Below are the density, Poisson's ratio, transverse speed of sound and elastic constant C12 for 12 crystals of three elements. I obtained every value from PBEsol calculations run in the unnamed code.

| crystal | density (g/cm³) | Poisson's ratio | transverse speed of sound (km/s) | C12 (GPa) |
|---|---|---|---|---|
| TaPtMo2 (P4_2/mmc) | 14.93 | 0.34 | 2.56 | 161.46 |
| W3MoN4 (P-6m2) | 14.57 | 0.31 | 3.41 | 204.98 |
| Cu6RhIr (P-6m2) | 11.65 | 0.41 | 1.83 | 220.38 |
| Ti2TaRu3 (P4/mmm) | 11.02 | 0.32 | 3.03 | 146.61 |
| Nb2RuC (P6_3/mmc) | 9.16 | 0.35 | 3.07 | 202.31 |
| Al5RuW2 (P4/mmm) | 8.52 | 0.31 | 3.00 | 178.07 |
| ZrNbN2 (P4/nmm) | 7.90 | 0.28 | 4.33 | 260.37 |
| VMoC2 (R-3m) | 7.51 | 0.25 | 5.19 | 196.43 |
| HgZnTe2 (P6_3mc) | 6.96 | 0.33 | 1.58 | 34.96 |
| AlIn4N5 (R3m) | 6.39 | 0.32 | 3.01 | 101.66 |
| MgSb2O6 (P4_2/mnm) | 5.93 | 0.27 | 4.03 | 144.81 |
| NaMgP (P4/nmm) | 2.05 | 0.25 | 3.37 | 6.26 |

I see a general tendency for a higher transverse speed of sound to go with a lower Poisson's ratio. I note an exception in Nb2RuC compared with Al5RuW2: its transverse speed of sound is higher (3.07 km/s versus 3.00 km/s), while its Poisson's ratio is higher (0.35 versus 0.31). VMoC2 comes out with the highest transverse speed of sound in the table, 5.19 km/s, while the lowest transverse speed of sound, 1.58 km/s, belongs to HgZnTe2.